The degree of spin polarisation near the Fermi level and maximum atomic spin moment of crystals that contain palladium

Here we turn to 9 crystals that contain palladium. Their degree of spin polarisation near the Fermi level and maximum atomic spin moment, as calculated with revTPSS in VASP 6.6.1, are listed in the table that follows. All crystal structures had first been relaxed with PBE, and the calculations were then carried out on those structures.

```
crystal      structure  degree of spin polarisation (%)  max. spin moment of an atom (μB)
Sr2PdIrO6         I4/m                             0.20                              1.28
Co2Ni2PdPt3       Pmm2                            60.81                              2.00
CoNiPd           P-6m2                            75.20                              2.02
Fe5Pd            P-3m1                            62.53                              2.84
FeCoPd            I4mm                            63.63                              2.90
FePd              R-3m                            69.25                              2.98
NdPd2As2        I4/mmm                            58.80                              3.04
FeAuPd6         P4/mmm                            36.60                              3.35
InFePd6         P4/mmm                            17.47                              3.35
```

- The degree of spin polarisation near the Fermi level is highest for CoNiPd, where it reaches 75.20 %, and lowest for Sr2PdIrO6, where it comes to 0.20 %.
- Setting the maximum atomic spin moment beside the degree of spin polarisation near the Fermi level, we see no recognizable trend in the values of this table.
- Splitting the table into the 3 crystals that contain cobalt and those that do not, we find mean values of the degree of spin polarisation near the Fermi level of 66.55 % and 40.81 % respectively.